Here are the calculated degree of spin polarisation near the Fermi level and density of states near the Fermi level of 11 crystals that contain titanium. Method: r2SCAN, run in VASP. Before the calculations, the structures were relaxed with PBEsol. The mean atomic mass is not a calculated result. It follows from the formula.

```
crystal	structure	degree of spin polarisation (%)	mean atomic mass (u)	DOS within 0.2 eV of the Fermi level (states/eV per atom)
TiVMn2B2	Fmm2	0.19	38.4	0.61
Hf2Ti2CrN5	I4mm	3.71	57.5	0.47
HfTiCu3	P4mm	7.81	83.4	0.35
Ca3TiAs2C	P-6m2	7.92	47.1	0.50
Ti2Ta	cubic Laves	9.03	92.2	1.25
TiAl3CoW	Amm2	18.29	61.9	0.54
LaTiGe	P4/nmm	22.64	86.5	0.82
BaHfTi2O6	R32	80.64	50.8	0.30
CsTiSeO	Pmm2	84.91	68.9	0.16
SrTiCuH6	F-43m	95.66	22.8	0.77
CsTiBr3	P6_3/mmc	96.68	84.1	0.55
```

CsTiBr3 has the highest degree of spin polarisation near the Fermi level, at 96.68 %. TiVMn2B2 has the lowest degree of spin polarisation near the Fermi level, at 0.19 %. We see no clear link between the mean atomic mass and the degree of spin polarisation near the Fermi level here.